## Minimum optical phonon frequency, density and minimum direct gap across crystals of space group P-3m1

The minimum optical phonon frequency, density and minimum direct gap in this table came from LDA calculations run in SIESTA 5.4.2, one for each of the 7 crystals of space group P-3m1.

| crystal | min. optical phonon at Γ (cm⁻¹) | density (g/cm³) | minimum direct gap (eV) |
|---|---|---|---|
| Li2MgO2 | 322 | 2.846 | 5.280 |
| Ca2MgS3 | 137 | 2.768 | 3.162 |
| Ca2MgSe3 | 97 | 4.131 | 2.939 |
| YIn5N6 | 64 | 8.152 | 0.601 |
| PtSnS4 | 44 | 6.413 | 1.036 |
| GaAu2BiO4 | 30 | 10.842 | 1.044 |
| GaAg2BiO4 | 11 | 8.103 | 1.595 |

The highest density in the table belonged to GaAu2BiO4 (10.842 g/cm³), and the lowest density belonged to Ca2MgS3 (2.768 g/cm³). When we lined up density against minimum direct gap, the crystals with a higher density mostly had a smaller minimum direct gap, though not in every case. Take Li2MgO2 and Ca2MgS3. Li2MgO2 had a higher density (2.846 g/cm³ vs. 2.768 g/cm³) but a larger minimum direct gap (5.280 eV vs. 3.162 eV), which went against the trend. We grouped together the 3 crystals that contain magnesium. Their density averaged 3.248 g/cm³, while the other crystals averaged 8.377 g/cm³.